## Crystals that contain indium: effective hole mass, effective electron mass and band gap

The table lists effective hole mass, effective electron mass and band gap for 11 crystals that contain indium, calculated with LDA (VWN) in FLEUR. The calculations use structures relaxed earlier with PBEsol.

| crystal | structure | hole mass (mₑ) | electron mass (mₑ) | band gap (eV) |
|---|---|---|---|---|
| LuScInN3 | I4mm | 0.32 | 0.23 | 0.329 |
| LiInC | P6_3/mmc | 0.11 | 0.06 | 0.355 |
| AlInTl2Se4 | I-42m | 0.46 | 0.33 | 0.394 |
| YScInN3 | I4mm | 0.38 | 0.27 | 0.546 |
| Sc3InN4 | R-3m | 0.38 | 0.42 | 0.557 |
| Sc2AlInN4 | R-3m | 0.64 | 0.52 | 1.277 |
| ScInN2 | Pm | 0.58 | 0.37 | 1.386 |
| ScInN2 | I4_1/amd | 0.55 | 0.21 | 1.526 |
| YInN2 | R-3m | 0.62 | 0.19 | 1.669 |
| Al4InN5 | R-3m | 0.66 | 0.47 | 2.749 |
| La2GaInO6 | R-3 | 1.48 | 0.53 | 3.284 |

In most cases, the larger the effective hole mass, the larger the effective electron mass. YInN2 and Sc3InN4 depart from this. The effective hole mass of YInN2 is larger (0.62 mₑ against 0.38 mₑ), but its effective electron mass is smaller (0.19 mₑ against 0.42 mₑ). Crystals that contain aluminium (3 of them) average 0.44 mₑ in effective electron mass. The remaining crystals average 0.29 mₑ.